The table below lists 6 films with (111) faces with their ionisation energy, band gap and electron affinity, all of them calculated with WC in GPAW. The crystal structures were relaxed beforehand with PBEsol, and these calculations start from those structures.

| crystal | crystal structure | film | ionisation energy (eV) | band gap (eV) | electron affinity (eV) |
|---|---|---|---|---|---|
| Si(111) | diamond | 9.4 Å, H-capped | 4.70 | 1.1 | 3.59 |
| Ge(111) | diamond | 19.7 Å, H-capped | 4.30 | 0.2 | 4.08 |
| Ge4Br(111) | – | 13 Å, H-capped, Br at the surface | 5.06 | 0.2 | 4.89 |
| Ge4F(111) | – | 13 Å, H-capped, F at the surface | 6.89 | 0.2 | 6.70 |
| Ge4H(111) | – | 13 Å, H-capped, H at the surface | 4.25 | 0.3 | 3.90 |
| Ge4Cl(111) | – | 13 Å, H-capped, Cl at the surface | 5.52 | 0.2 | 5.31 |

Of all the crystals here, the ionisation energy is highest for Ge4F(111) (6.89 eV) and lowest for Ge4H(111) (4.25 eV). The electron affinity and the ionisation energy go the same way on the whole, in that the larger the one, the higher the other, as a rule rather than without fail. The tendency does not hold for every pair. Ge(111) has the larger electron affinity (4.08 eV against 3.59 eV for Si(111)), yet its ionisation energy of 4.30 eV is lower than that of Si(111), at 4.70 eV.